**Table of maximum shift of a host atom and defect formation energy for point defects in crystals that contain magnesium**

For 13 point defects in crystals that contain magnesium, the table gives the maximum shift of a host atom and defect formation energy as we calculate them with MACE-MPA-0, using MACE.

```
crystal	crystal structure	defect	max. shift of a host atom (Å)	defect formation energy (eV)
MgZnS2	P-4m2	He interstitial, +1.5% biaxial strain in the (001) plane, cell of 33 atoms	0.0	0.3
Mg6ZnS7	R-3m	S vacancy (site 3 of 4), cell of 41 atoms	0.1	4.0
KMgBi	P4/nmm	Mg vacancy, cell of 23 atoms	0.1	1.7
MgSiO3	C2/m	O vacancy (next to 1 Si), cell of 29 atoms	0.2	6.3
Mg6Te2SeS3	Pmm2	S-on-Te antisite (site 2 of 2), cell of 24 atoms	0.3	-0.9
Mg2Zn2CdO5	R3m	Mg vacancy (site 1 of 2), cell of 29 atoms	0.3	7.6
MgMnCr4Se8	F-43m	Se vacancy (next to 3 Cr and 1 Mn), cell of 27 atoms	0.3	2.8
Mg3Zn5O8	P3m1	O vacancy (site 7 of 8), cell of 47 atoms	0.3	4.2
Mg2Si	antifluorite	O interstitial, cell of 25 atoms	0.4	-3.7
Mg2CdPI2Cl	P4/mmm	Cl vacancy, cell of 27 atoms	0.4	2.6
Mg5Zn2O7	C2/m	O vacancy (next to 3 Mg and 3 Zn), cell of 55 atoms	0.4	5.4
Mg2Au3	P-3m1	Au-on-Mg antisite, cell of 30 atoms	0.6	1.5
Mg14SiBi	Amm2	Mg vacancy (site 5 of 7), cell of 31 atoms	0.7	0.5
```

For these crystals, the defect formation energy tells us little about the maximum shift of a host atom: the two show no clear relation. The 4 crystals that contain oxygen have a mean defect formation energy of 5.9 eV, the others one of 1.0 eV. The O interstitial in Mg2Si gives the lowest defect formation energy we find in this table, -3.7 eV, while the Mg vacancy in Mg2Zn2CdO5 gives the highest defect formation energy, 7.6 eV.

The defects are neutral, and their energies refer to atoms exchanged with the pure elements.